Below are 12 crystals that contain cadmium. Their elastic constant C11, elastic constant C33 and formation energy were calculated with PBE. The program was SIESTA. The column with the mean atomic mass needs no calculation. The formula determines it.

```
crystal     structure  mean atomic mass (u)  C11 (GPa)  C33 (GPa)  formation energy (eV/atom)
MgZn2CdO4        P3m1                 41.43      167.8     176.37                     -1.6573
Ca4Li2ZnCd       R-3m                 44.00       51.8      53.85                     -0.1456
ZrCdO3            R32                 50.33      215.9     178.99                     -2.4820
CdCuO2          P-4m2                 51.99      244.9     108.94                     -0.8588
Zn4CdS5         I-4m2                 53.42      118.7     100.89                     -0.8737
CdPtCl6           R-3                 65.02       53.3      67.60                     -0.8447
Cd6SeS5          P3m1                 76.14       78.8      85.60                     -0.6691
GaInCdSe4         I-4                 87.55       45.4      45.47                     -0.6309
Cd2Hg2SO3      P4/mmm                 88.26      152.5     177.43                     -0.7419
CdHgS2         P4/mmm                 94.28      111.6     115.11                     -0.3699
Cd2TeSe         P-4m2                107.85       63.2      53.83                     -0.5011
CdPbAs2         P-4m2                117.36       69.6      55.66                      0.0405
```

The elastic constant C33 and the elastic constant C11 tend to rise together. There may be exceptions. Not every pair follows the trend. For Cd2Hg2SO3, the elastic constant C33 is 177.43 GPa and the elastic constant C11 is 152.5 GPa. For CdCuO2, they are 108.94 GPa and 244.9 GPa. So Cd2Hg2SO3 has the higher elastic constant C33 but the lower elastic constant C11. Take the 4 crystals that contain oxygen. Their elastic constants C11 average 195.3 GPa. The remaining crystals average 74.0 GPa. The elastic constant C11 ranges from 45.4 GPa for GaInCdSe4 to 244.9 GPa for CdCuO2.